**Volume per atom and maximum zone-centre phonon frequency without LO shift of crystals of space group R3m that contain selenium**

The values in this table are volume per atom and maximum zone-centre phonon frequency without LO shift for 18 crystals of space group R3m that contain selenium, calculated in UPET 0.3.1 at the PET-MAD-S 1.6 level. The mean atomic mass in the table is not a calculated result. It follows directly from the formula.

| crystal | mean atomic mass (u) | volume per atom (Å³) | max. phonon at Γ, no LO shift (cm⁻¹) |
|---|---|---|---|
| CoPtSeO | 87.2 | 13.63 | 623.10 |
| Mg2BeCd4Se7 | 75.7 | 26.41 | 534.07 |
| AlCuSeS | 50.4 | 20.07 | 519.70 |
| Be2Cd2Te3Se | 88.1 | 27.04 | 516.05 |
| Be3Cd4Te6Se | 94.4 | 28.72 | 480.40 |
| Mg5Se2S3 | 37.6 | 24.12 | 396.35 |
| Zn3Cd5SeS7 | 66.3 | 23.52 | 337.12 |
| ZnPbSeS | 95.9 | 28.30 | 298.11 |
| Sn2Pb3SeS4 | 106.6 | 26.52 | 245.22 |
| Ga4CdSb4Se | 95.7 | 28.92 | 234.68 |
| Zn2Cd2Te3Se | 102.2 | 30.17 | 214.17 |
| Cd2Sn2Se3S | 91.4 | 24.39 | 213.50 |
| Pb5Te2Se2S | 148.1 | 31.16 | 204.98 |
| Cd3PbSe4 | 107.5 | 31.18 | 189.73 |
| Cd2Hg5Se7 | 127.2 | 29.53 | 185.50 |
| Cd3HgTe3Se | 124.9 | 33.71 | 167.53 |
| CdPb3Te2Se2 | 143.4 | 30.52 | 147.16 |
| CdPbTeSe | 131.5 | 28.73 | 134.99 |

If you compare mean atomic masses and maximum zone-centre phonon frequencies without LO shift, the crystals with the higher mean atomic masses mostly have the lower maximum zone-centre phonon frequencies without LO shift. An example that does not fit is CoPtSeO against Mg5Se2S3: 87.2 u against 37.6 u in mean atomic mass, but 623.10 cm⁻¹ against 396.35 cm⁻¹ in maximum zone-centre phonon frequency without LO shift, so the maximum zone-centre phonon frequency without LO shift of CoPtSeO is higher. Be2Cd2Te3Se and Zn3Cd5SeS7 are another exception: Be2Cd2Te3Se has the higher mean atomic mass of the two (88.1 u against 66.3 u), yet its maximum zone-centre phonon frequency without LO shift is higher, at 516.05 cm⁻¹ compared with 337.12 cm⁻¹ for Zn3Cd5SeS7. Be3Cd4Te6Se and Ga4CdSb4Se have nearly the same mean atomic mass (94.4 u and 95.7 u), but their maximum zone-centre phonon frequencies without LO shift differ clearly, at 480.40 cm⁻¹ and 234.68 cm⁻¹. Averaged over the 3 entries that contain beryllium, the maximum zone-centre phonon frequency without LO shift is 510.17 cm⁻¹, compared with 274.12 cm⁻¹ for the remaining ones. CoPtSeO has the highest maximum zone-centre phonon frequency without LO shift, at 623.10 cm⁻¹, while CdPbTeSe has the lowest, at 134.99 cm⁻¹.